## Survey of density of states near the Fermi level and elastic constant C11 across crystals that contain tantalum

The table below gives the density of states near the Fermi level and elastic constant C11 of 12 crystals that contain tantalum, calculated with PBEsol in VASP 6.6.1.

```
crystal                    DOS within 0.2 eV of the Fermi level (states/eV per atom)  C11 (GPa)
TaSe4 (P4/mcc)                                                                 0.252      121.8
TaAs (WC type)                                                                 0.142      263.7
Ta3Nb (P4/mmm)                                                                 1.369      286.5
TaCu2Ir (P4/mmm)                                                               0.911      305.2
TaWGe (I4mm)                                                                   0.728      311.8
Ba2TiTaO6 (P4/mmm)                                                             0.213      354.3
TaSi2C3 (I-4m2)                                                                0.354      395.1
TaAgO3 (cubic perovskite)                                                      1.305      457.4
Ta2MoN3 (P-6)                                                                  0.419      474.3
Ta2Re3 (R-3m)                                                                  0.631      528.3
TaRuN (P4/nmm)                                                                 0.717      554.9
TaW3 (P4_2/mmc)                                                                0.645      565.7
```

At 565.7 GPa, the elastic constant C11 of TaW3 exceeds that of every other entry, and at 121.8 GPa, the elastic constant C11 of TaSe4 is below all the rest. No clear relationship between the elastic constant C11 and the density of states near the Fermi level emerges from this table.